**Table of Fermi velocities for crystals of two elements**

For 13 crystals of two elements we calculated the Fermi velocities with PBE+SOC, using SIESTA, and the results are collected in the following table. The mean atomic mass simply follows from each formula and does not come from the calculations.

```
crystal,mean Fermi velocity (×10⁵ m/s),mean atomic mass (u)
InCu (R-3m),11.86,89.18
SrCd (CsCl type),5.75,100.02
CdTe (rock salt),4.72,120.00
ScSe (rock salt),6.21,61.96
ScSb (rock salt),6.48,83.36
SrLi (CsCl type),5.09,47.28
HfN (rock salt),10.80,96.25
NaSr (CsCl type),6.59,55.30
ZrN (rock salt),10.20,52.62
CuSn (R-3m),11.89,91.13
GaP (WC type),10.24,50.35
MgAg (CsCl type),12.73,66.09
Na2F (CdI2 type),8.51,21.66
```

For these crystals, the mean atomic mass and the Fermi velocity seem to vary independently of each other. Averaged over the 3 crystals that contain strontium, the Fermi velocity is 5.81 ×10⁵ m/s. For the rest it is 9.36 ×10⁵ m/s. The highest Fermi velocity belongs to MgAg (12.73 ×10⁵ m/s). The lowest Fermi velocity belongs to CdTe (4.72 ×10⁵ m/s).